Below are 7 crystals of four elements. The effective electron mass and effective hole mass shown for them are LAK results from VASP. The geometries were fixed in advance. They had been relaxed with r2SCAN. Keep in mind that the mean atomic mass is not computed. It is fixed by the formula.

| crystal | electron mass (mₑ) | mean atomic mass (u) | hole mass (mₑ) |
|---|---|---|---|
| HfSn3Se4S4 (R3m) | 0.39 | 82 | 0.590 |
| Al2GaInSb4 (P1) | 0.09 | 91 | 0.147 |
| YVNi2Sn2 (R3m) | 0.79 | 82 | 1.075 |
| Ba2ZrTiO6 (P4/mmm) | 0.70 | 51 | 1.389 |
| AlGa2InO6 (R3) | 0.29 | 38 | 1.693 |
| CaGeH2O4 (I-42d) | 0.42 | 22 | 2.826 |
| CsAuC2N2 (R-3) | 0.72 | 64 | 1.728 |

In the table, CaGeH2O4 has the largest effective hole mass. That value is 2.826 mₑ. At the other end sits Al2GaInSb4, with 0.147 mₑ. The effective hole mass and the mean atomic mass tend to go opposite ways. A larger effective hole mass usually comes with a lower mean atomic mass. There can be exceptions. Not every pair follows this. For CsAuC2N2, the effective hole mass is 1.728 mₑ, above the 1.389 mₑ of Ba2ZrTiO6. But the mean atomic mass of CsAuC2N2 is 64 u, which is higher than the 51 u of Ba2ZrTiO6.